**Films that contain platinum and their calculated density of states near the Fermi level, surface energy, mean nearest-neighbour distance and work function**

For each of 11 films that contain platinum, the workflow calculated the density of states near the Fermi level, surface energy, mean nearest-neighbour distance and work function with r2SCAN, using VASP. The results are collected in the following table.

| crystal | crystal structure | film | DOS within 0.2 eV of the Fermi level (states/eV per atom) | surface energy (J/m²) | mean nearest-neighbour distance (Å) | work function (eV) |
|---|---|---|---|---|---|---|
| Pt2Si(10-10) | P-62m | 22.5 Å | 0.2 | 1.514 | 2.4036 | 5.15 |
| YGaPt(10-10) | P-62m | 18.9 Å | 0.6 | 1.562 | 2.7386 | 3.30 |
| PtGe(001) | Pnma | 15.2 Å | 0.3 | 1.231 | 2.4829 | 4.72 |
| CoPtO2(11-20) | R-3m | 7.0 Å | 0.3 | 1.683 | 1.9044 | 4.58 |
| Pt2Mo(001) | Immm | 16.5 Å | 0.8 | 2.459 | 2.7143 | 5.48 |
| LiLu2Pt(110) | Heusler | 9.6 Å | 0.9 | 1.151 | 2.9045 | 3.33 |
| HgPt3(111) | Cu3Au type | 11.5 Å | 1.0 | 1.131 | 2.8098 | 5.22 |
| Pt2SiGe(100) | Pmma | 7.4 Å | 0.2 | 0.719 | 2.4479 | 5.01 |
| TiPtGe2(010) | Pmc2_1 | 19.3 Å | 0.6 | 1.406 | 2.5349 | 4.84 |
| PtRu5(010) | Pmmn | 12.9 Å | 1.2 | 3.149 | 2.5992 | 5.19 |
| PdPtSi2(010) | Pmc2_1 | 18.0 Å | 0.4 | 2.115 | 2.4088 | 4.81 |

Across the table, crystals with a larger mean nearest-neighbour distance mostly have a higher density of states near the Fermi level as well, although the link is not strict. One exception is YGaPt(10-10) compared with PtRu5(010). Although the mean nearest-neighbour distance of YGaPt(10-10) is larger, at 2.7386 Å against 2.5992 Å, its density of states near the Fermi level of 0.6 states/eV per atom is lower than the 1.2 states/eV per atom of PtRu5(010). If the crystals that contain silicon are taken separately, their 3 values of density of states near the Fermi level average 0.3 states/eV per atom, whereas the others average 0.7 states/eV per atom.